Crystals of space group I4mm and their calculated formation energy and volume per atom

Calculated values of the formation energy and volume per atom are reported here for 20 crystals of space group I4mm. All calculations used PBE as implemented in Quantum ESPRESSO 7.5. Volumes calculated with PBE tend to be somewhat larger than measured values, so the resulting densities are slightly low.

```
crystal,formation energy (eV/atom),volume per atom (Å³)
BaTi2PbO6,-2.71,14.24
CaLaGaO4,-2.69,13.06
BaLaGaO4,-2.61,14.58
CaLaInO4,-2.43,15.21
YBiTeO2,-1.89,20.12
Zr3Hf3TiN7,-1.72,11.64
WGeO5,-1.70,16.57
HfTi2CN2,-1.49,10.64
Zr3Hf4C3N4,-1.46,12.27
Zr2NbCN2,-1.27,11.95
Nb2VCN2,-0.84,10.44
Sc2AlIn2N5,-0.78,11.62
CaIrSi3,-0.62,17.58
ScZr2HfCu4Si8,-0.48,15.52
TaNbWC3,-0.36,10.98
MoSiGe,-0.29,14.47
La4Zn8As3PC4,-0.22,19.15
WSiGe,-0.10,14.55
PdWSi,0.00,14.49
RuMoS5,0.13,31.17
```

For these crystals, volume per atom and formation energy vary largely independently of one another. With volume per atom values of 14.24 Å³ and 14.49 Å³, BaTi2PbO6 and PdWSi are close in this respect. Their formation energy, however, is −2.71 eV/atom and 0.00 eV/atom respectively. The largest volume per atom in the table belongs to RuMoS5 (31.17 Å³). The smallest belongs to Nb2VCN2 (10.44 Å³).